This table holds the maximum shift of a host atom, outward shift of the neighbours and density of states near the Fermi level for 17 point defects in crystals that contain nitrogen. None of it is measured: the numbers were computed with r2SCAN, using VASP 6.6.1.

```
crystal    crystal structure                                               defect  max. shift of a host atom (Å)  mean outward shift of neighbours (Å)  DOS within 0.4 eV of the Fermi level (states/eV per atom)
Ba3LiN              P6_3/mmc                          N vacancy, cell of 29 atoms                           0.24                                 0.230                                                       0.87
TaNb3N4                   Cm           Nb vacancy (site 2 of 3), cell of 23 atoms                           0.16                                 0.134                                                       0.20
ZrHf3C2N2             I4/mmm   Hf vacancy (next to 2 C and 4 N), cell of 31 atoms                           0.12                                 0.114                                                       0.17
HfTiCN                   R3m                          C vacancy, cell of 27 atoms                           0.14                                 0.103                                                       0.30
TiTaCN                   R3m                          C vacancy, cell of 27 atoms                           0.15                                 0.100                                                       0.37
Nb2CN                   Imma      N-on-C antisite (site 2 of 2), cell of 32 atoms                           0.08                                 0.076                                                       0.35
Zr2Hf2C3N                R3m  C vacancy (next to 3 Hf and 3 Zr), cell of 31 atoms                           0.07                                 0.071                                                       0.20
Zr2HfTiN4               Pmm2           Zr vacancy (site 2 of 2), cell of 31 atoms                           0.10                                 0.031                                                       0.34
Hf4CN3                 Pm-3m                    N-on-C antisite, cell of 32 atoms                           0.03                                 0.028                                                       0.27
ZrN                rock salt                          N vacancy, cell of 31 atoms                           0.02                                 0.015                                                       0.35
TaNbN                   P31m            N vacancy (site 2 of 2), cell of 26 atoms                           0.04                                 0.012                                                       0.43
TaMoCN                 P-6m2    Mo-on-Ta antisite (next to 6 N), cell of 32 atoms                           0.12                                −0.013                                                       0.38
TaW2N3                   R32                          N vacancy, cell of 23 atoms                           0.07                                −0.023                                                       0.33
HfTiMo2N2                 Pm                  Mo-on-Hf antisite, cell of 24 atoms                           0.06                                −0.025                                                       0.49
WMoN2                  P-6m2                   W-on-Mo antisite, cell of 36 atoms                           0.03                                −0.031                                                       0.53
TiWN2                   P3m1            W vacancy (site 1 of 2), cell of 31 atoms                           0.36                                −0.087                                                       0.48
Al3SbPN                   Cm                          P vacancy, cell of 35 atoms                           0.42                                −0.204                                                       0.15
```

We see no clear connection between the density of states near the Fermi level and the outward shift of the neighbours in these crystals. The outward shift of the neighbours ranges from −0.204 Å for the P vacancy in Al3SbPN up to 0.230 Å for the N vacancy in Ba3LiN.